Minimum optical phonon frequency, elastic constant C44, transverse speed of sound and elastic constant C33 across crystals that contain nitrogen

Here are 15 crystals that contain nitrogen with their minimum optical phonon frequency, elastic constant C44, transverse speed of sound and elastic constant C33. These values come from PET-OMAD-S calculations run in UPET 0.3.1.

```
crystal      structure  min. optical phonon at Γ (cm⁻¹)  C44 (GPa)  transverse speed of sound (km/s)  C33 (GPa)
Al6AsPN4          P3m1                            49.07       29.8                             3.362      234.7
Sc2AlN3          P-3m1                           186.93      137.5                             5.859      458.3
AlB2PN2           P3m1                           204.06      130.7                             6.206      513.2
VN             WC type                           578.15      244.7                             6.306      818.2
TiTaN2             P-6                           167.22      164.5                             3.920      594.1
CaTiPN             R3m                           166.01       99.4                             3.984      229.9
In3As2N          I-4m2                            42.29       35.1                             2.178       88.5
ZrN          NiAs type                           174.42       88.3                             3.990      493.1
Hf2NbC2N          P3m1                           111.09      193.4                             3.773      432.0
TaNb2N3            R32                           227.00      189.1                             4.263      694.2
Zr3CN2           P-3m1                           137.33      172.1                             4.482      380.7
TiV2N           P4/nmm                           114.06       44.8                             3.471      323.7
Zr2Hf2Ti3N7        R3m                            73.65      186.4                             4.079      384.6
Al3InAs2N2       P-4m2                            49.10       41.5                             2.883      119.7
Lu3InN4         I4/mmm                           111.63      144.2                             3.316      271.0
```

Elastic constant C33 and minimum optical phonon frequency broadly move in the same direction in this set: a higher elastic constant C33 tends to come with a higher minimum optical phonon frequency. For Zr2Hf2Ti3N7 and CaTiPN, the elastic constant C33 is 384.6 GPa and 229.9 GPa, and the minimum optical phonon frequency is 73.65 cm⁻¹ and 166.01 cm⁻¹. Here the crystal with the higher elastic constant C33 has the lower minimum optical phonon frequency, against the tendency.